### Computed minimum direct gap and effective hole mass of crystals that contain gold

For 6 crystals that contain gold we compute the minimum direct gap and effective hole mass with PBEsol in CP2K 2026.2. The table gives the values. We first relax all structures with PBE and then run the calculations on them. The mean atomic mass does not come from the calculations. It follows from the formula.

```json
[
  {"crystal": "InAuS3", "structure": "C2/c", "minimum direct gap (eV)": 0.595, "mean atomic mass (u)": 82, "hole mass (mₑ)": 1.94},
  {"crystal": "RbNaAu6S4", "structure": "Cm", "minimum direct gap (eV)": 1.115, "mean atomic mass (u)": 118, "hole mass (mₑ)": 1.82},
  {"crystal": "NaAu7O4", "structure": "C2/m", "minimum direct gap (eV)": 0.459, "mean atomic mass (u)": 122, "hole mass (mₑ)": 0.42},
  {"crystal": "RbAgAu6S4", "structure": "Cm", "minimum direct gap (eV)": 0.939, "mean atomic mass (u)": 125, "hole mass (mₑ)": 1.76},
  {"crystal": "InAu7O4", "structure": "C2/m", "minimum direct gap (eV)": 0.519, "mean atomic mass (u)": 130, "hole mass (mₑ)": 0.99},
  {"crystal": "TlAu7O4", "structure": "C2/m", "minimum direct gap (eV)": 0.556, "mean atomic mass (u)": 137, "hole mass (mₑ)": 0.38}
]
```

The table shows a tendency for the effective hole mass to decrease as the mean atomic mass increases. RbAgAu6S4 departs from this tendency. Its mean atomic mass is higher than that of NaAu7O4 (125 u against 122 u), but its effective hole mass is larger (1.76 mₑ against 0.42 mₑ). The mean effective hole mass is 1.84 mₑ among the 3 crystals that contain sulfur and 0.60 mₑ among the others.